For 10 crystals that contain sulfur, the table gives the minimum direct gap and volume per atom. The values come from calculations with LDA, carried out in the unnamed code.

\begin{tabular}{lrrr}
\hline
crystal & structure & minimum direct gap (eV) & volume per atom (Å³) \\
\hline
Al2S3 & R-3 & 2.29 & 17.06 \\
WMoSe2S2 & P3m1 & 1.52 & 18.18 \\
Zn3BeCd4S8 & Pm & 1.48 & 20.37 \\
AlCuS2 & P6\_3/mmc & 1.44 & 17.76 \\
Ga2SeS & P-6m2 & 1.10 & 22.04 \\
FeRuS4 & P2/m & 1.04 & 13.77 \\
GaInSeS & R3m & 0.67 & 24.04 \\
Zr3HfS8 & P-4m2 & 0.67 & 19.52 \\
In2S3 & R-3 & 0.65 & 22.17 \\
MoSO6 & P42\_12 & 0.46 & 12.36 \\
\hline
\end{tabular}

No clear trend links the volume per atom to the minimum direct gap here. The volume per atom ranges from 12.36 Å³ for MoSO6 to 24.04 Å³ for GaInSeS. Calculations of this kind do not show whether all of these crystals can be made. Some of them exist only on paper.